# Crystals that contain oxygen: density, band gap and mean nearest-neighbour distance

I ran vdW-DF-cx calculations in SIESTA 5.4.2 for 11 crystals that contain oxygen. The table gives their density, band gap and mean nearest-neighbour distance. The mean atomic mass column comes straight from the formula, not from any calculation.

| crystal | structure | mean atomic mass (u) | density (g/cm³) | band gap (eV) | mean nearest-neighbour distance (Å) |
|---|---|---|---|---|---|
| Rb2PbO3 | Cmc2_1 | 71.0 | 5.7 | 1.238 | 2.36 |
| Lu2SeO2 | P-3m1 | 92.2 | 9.5 | 2.145 | 2.36 |
| BaCaNb2O6 | Fm-3m | 45.9 | 5.7 | 0.000 | 2.19 |
| Ba2HfTiO6 | P4/mmm | 59.7 | 7.3 | 2.320 | 2.18 |
| Na2ZnO2 | P2_1/c | 28.7 | 3.6 | 1.603 | 2.10 |
| KLiNb2O6 | R3 | 32.8 | 4.4 | 2.641 | 2.00 |
| Li5TaO5 | C2/m | 26.9 | 4.5 | 3.734 | 2.00 |
| YAlO3 | I4/mcm | 32.8 | 5.4 | 3.612 | 1.97 |
| GaCuO2 | Cmmm | 41.3 | 5.4 | 0.000 | 1.93 |
| NaNbSe2O7 | Cmcm | 35.1 | 4.2 | 2.394 | 1.87 |
| SiO2 | P6_422 | 20.0 | 2.4 | 5.753 | 1.63 |

Crystals with a larger mean nearest-neighbour distance mostly have a higher density as well. It is a tendency, not a strict rule. Na2ZnO2 is one case that doesn't fit. Its mean nearest-neighbour distance of 2.10 Å is larger than the 1.93 Å of GaCuO2. Its density of 3.6 g/cm³ is lower than the 5.4 g/cm³ of GaCuO2.